**Log entry: longitudinal speed of sound and elastic constant C44 of crystals of space group P4/mmm**

Table of longitudinal speed of sound and elastic constant C44 for 7 crystals of space group P4/mmm. The calculations were done in MACE with MACE-MPA-0. The mean atomic mass is not a calculated result. It follows directly from the formula. Keep in mind that these calculations say nothing about whether every crystal here can actually be made. Some exist only on paper.

```
crystal,longitudinal speed of sound (km/s),mean atomic mass (u),C44 (GPa)
TiTa2VC4,7.8,63.6,181
MgZrAl2O6,8.9,26.5,113
TiAl2Ag,6.2,52.4,92
AgRh3,4.8,104.2,78
Sr3HfSn2O9,6.4,54.9,78
InNiCuAg,3.9,86.2,70
Ti2CoMo,5.5,62.7,34
```

- TiTa2VC4 comes out with the highest elastic constant C44, 181 GPa. The lowest elastic constant C44 belongs to Ti2CoMo, at 34 GPa.
- On the whole, crystals with a higher elastic constant C44 also have a higher longitudinal speed of sound, though not every pair follows this.
- Compare TiTa2VC4 with MgZrAl2O6: elastic constant C44 is 181 GPa and 113 GPa, longitudinal speed of sound is 7.8 km/s and 8.9 km/s. So TiTa2VC4 has the higher elastic constant C44 but the lower longitudinal speed of sound.